**Calculated densities of states near the Fermi level of crystals of space group P3m1 that contain silver**

We calculate the densities of states near the Fermi level of 6 crystals of space group P3m1 that contain silver with SCAN, using VASP, and collect the results in the table below. A relaxation with PBEsol precedes these calculations and fixes the structures. The mean atomic mass does not come from the calculations. It follows from the formula.

\begin{tabular}{lrr}
\hline
crystal & mean atomic mass (u) & DOS within 0.2 eV of the Fermi level (states/eV per atom) \\
\hline
InAgAuPd3 & 123.2 & 0.34 \\
AlCuAg2 & 76.6 & 0.19 \\
CaGaAgSb2 & 92.2 & 0.28 \\
InCoAgPd3 & 100.1 & 1.19 \\
Al3CuAg & 50.5 & 0.26 \\
InCuAgPd3 & 100.9 & 0.34 \\
\hline
\end{tabular}

In most cases a higher density of states near the Fermi level comes with a higher mean atomic mass. A case that does not fit is the comparison of InCoAgPd3 (density of states near the Fermi level 1.19 states/eV per atom, mean atomic mass 100.1 u) with InAgAuPd3 (density of states near the Fermi level 0.34 states/eV per atom, mean atomic mass 123.2 u), where the higher density of states near the Fermi level is accompanied by a lower mean atomic mass. The mean density of states near the Fermi level is 0.62 states/eV per atom among the 3 crystals that contain indium and 0.24 states/eV per atom among the others.